The maximum shift of a host atom and maximum atomic spin moment of 11 oxygen vacancies were obtained from PBE calculations performed with VASP 6.6.1 and are collected in the table.

| crystal | crystal structure | defect | max. shift of a host atom (Å) | max. spin moment of an atom (μB) |
|---|---|---|---|---|
| KCoO2 | I-42d | O vacancy, cell of 31 atoms | 0.5 | 2.214 |
| Ti3VO8 | Pm | O vacancy (site 6 of 8), cell of 23 atoms | 0.5 | 1.183 |
| Fe4O3F5 | Amm2 | O vacancy (site 2 of 3), cell of 23 atoms | 0.4 | 3.662 |
| Na5ReO6 | C2/m | O vacancy (site 2 of 2), cell of 35 atoms | 0.4 | 0.759 |
| BeCo2O3 | Imm2 | O vacancy (next to 1 Be), cell of 29 atoms | 0.3 | 2.245 |
| Mn3Cd2O8 | P6_3mc | O vacancy (next to 1 Cd and 3 Mn), cell of 25 atoms | 0.3 | 2.807 |
| TiFeO3 | R3c | O vacancy, cell of 39 atoms | 0.3 | 3.459 |
| Li2CuO2 | Immm | O vacancy, cell of 24 atoms | 0.2 | 0.541 |
| NaGdO2 | I4_1/amd | O vacancy, cell of 31 atoms | 0.1 | 6.767 |
| Ba2MgReO6 | Fm-3m | O vacancy, cell of 29 atoms | 0.1 | 1.517 |
| Na5CoSO2 | P4/mmm | O vacancy, cell of 35 atoms | 0.1 | 1.912 |

The largest maximum atomic spin moment in the table is found for the O vacancy in NaGdO2 (6.767 μB), and the smallest for the O vacancy in Li2CuO2 (0.541 μB). No systematic dependence of the maximum shift of a host atom on the maximum atomic spin moment can be discerned from these data. Although the O vacancy in KCoO2 and the O vacancy in BeCo2O3 have almost equal maximum atomic spin moments (2.214 μB and 2.245 μB), a clear difference in the maximum shift of a host atom is found, with 0.5 Å against 0.3 Å.